A table of lattice parameter c, density of states near the Fermi level and volume per atom for crystals of space group Fmm2 that contain germanium

This table collects calculated values for 8 crystals of space group Fmm2 that contain germanium. The properties shown are lattice parameter c, density of states near the Fermi level and volume per atom, and every value comes from PBE calculations in GPAW.

```
crystal,c (Å),DOS within 0.2 eV of the Fermi level (states/eV per atom),volume per atom (Å³)
W3Si5Ge,7.941,0.1,13.99
W3Si4Ge2,8.009,0.1,14.27
WSiGe,8.070,0.2,14.56
ZnRh2Ge3,8.152,0.5,16.06
CdRh2Ge3,8.227,0.5,17.04
InRh2Ge3,8.418,0.5,17.16
W3GeSn5,9.053,0.3,19.15
V5W3Ge,9.079,1.0,14.49
```

- Looking only at the lattice parameter c, we could hardly tell W3GeSn5 (9.053 Å) from V5W3Ge (9.079 Å). Their density of states near the Fermi level, however, is clearly different, with 0.3 states/eV per atom for W3GeSn5 and 1.0 states/eV per atom for V5W3Ge.
- Comparing any two crystals in the table, the one with the larger lattice parameter c will usually have the higher density of states near the Fermi level too. This is a general pattern rather than a rule without exceptions.
- W3GeSn5 does not follow this pattern. Its lattice parameter c of 9.053 Å is larger than the 8.152 Å of ZnRh2Ge3, yet its density of states near the Fermi level, 0.3 states/eV per atom, is lower than that of ZnRh2Ge3 (0.5 states/eV per atom).
- On average, the density of states near the Fermi level is 0.1 states/eV per atom for the 3 crystals that contain silicon and 0.6 states/eV per atom for all the others.